Listed below are the maximum shift of a host atom, defect formation energy and outward shift of the neighbours of 11 point defects in crystals that contain tungsten. The values were calculated with UPET 0.3.1 at the PET-MAD-S 1.6+D3(BJ) level.

| crystal | crystal structure | defect | max. shift of a host atom (Å) | defect formation energy (eV) | mean outward shift of neighbours (Å) |
|---|---|---|---|---|---|
| WMoS4 | R3m | W vacancy, cell of 23 atoms | 0.08 | 5.68 | −0.01 |
| WMoSe4 | P-6m2 | Mo vacancy, +0.75% biaxial strain in the (0001) plane, cell of 23 atoms | 0.04 | 5.06 | −0.04 |
| W2Se3S | P3m1 | S-on-W antisite (next to 6 Se), cell of 24 atoms | 0.15 | 4.48 | 0.09 |
| WMo3Se2S6 | Pmm2 | S vacancy (next to 1 Mo and 2 W), cell of 23 atoms | 0.08 | 3.65 | 0.04 |
| WMo3Se4S4 | Cm | Se vacancy (site 2 of 4), cell of 23 atoms | 0.05 | 3.29 | 0.00 |
| WMoP2Cl2 | P3m1 | Cl vacancy (next to 3 W), +2.25% biaxial strain in the (0001) plane, cell of 23 atoms | 0.04 | 3.08 | −0.01 |
| W2SeS3 | P3m1 | Se vacancy, cell of 23 atoms | 0.03 | 3.04 | 0.01 |
| W2TeS3 | P3m1 | W vacancy (next to 3 S and 3 Te), cell of 23 atoms | 0.21 | 2.62 | −0.02 |
| WTeSe | P6_3mc | W vacancy, cell of 23 atoms | 0.23 | 2.48 | −0.01 |
| WTeS | P-3m1 | Te vacancy, −2.25% biaxial strain in the (0001) plane, cell of 23 atoms | 0.05 | 1.53 | −0.04 |
| WSeS | P-6m2 | Se-on-S antisite, cell of 24 atoms | 0.03 | 0.53 | 0.03 |

The highest defect formation energy is found for the W vacancy in WMoS4 (5.68 eV), the lowest for the Se-on-S antisite in WSeS (0.53 eV). The maximum shifts of a host atom are not ordered in any evident manner by the defect formation energies. For the 5 crystals that contain molybdenum, the defect formation energy averages 4.15 eV, against 2.45 eV for all other entries.